The table below lists the band gap, electronic permittivity and static permittivity I have calculated so far for 7 crystals that contain gallium, using PBEsol in the unnamed plane-wave code. Mean atomic masses follow from the formulas alone. They are not output of the calculations. Whether all of these crystals can actually be made is not shown by calculations like these, and some of them exist only on paper.

| crystal | structure | band gap (eV) | electronic relative permittivity | mean atomic mass (u) | static relative permittivity |
|---|---|---|---|---|---|
| Al3Ga2P5 | C2 | 1.465 | 9.2 | 37.53 | 11.33 |
| Ga2S3 | Cc | 1.759 | 6.3 | 47.13 | 10.44 |
| AlGaInB5N8 | Pm | 2.546 | 5.6 | 23.60 | 11.22 |
| YScAlGaN4 | Pm | 1.783 | 6.4 | 35.82 | 13.16 |
| Al4GaAs5 | I-4 | 1.347 | 10.2 | 55.23 | 12.22 |
| Y3Al2GaIn2N8 | Cm | 1.261 | 9.0 | 45.76 | 47.47 |
| ScGa2B3N6 | Cm | 2.435 | 6.3 | 25.07 | 14.35 |

AlGaInB5N8 comes out with the largest band gap in the table, 2.546 eV, while the smallest band gap, 1.261 eV, belongs to Y3Al2GaIn2N8. As far as I can see, the electronic permittivity tends to run against the band gap: where the band gap is larger, the electronic permittivity is usually lower. The trend does not hold for Al3Ga2P5 and Y3Al2GaIn2N8. Although the band gap of Al3Ga2P5 is larger (1.465 eV compared with 1.261 eV), its electronic permittivity of 9.2 is higher than the 9.0 of Y3Al2GaIn2N8. Averaged over the 4 crystals that contain nitrogen, the band gap is 2.006 eV. For the rest it is 1.524 eV.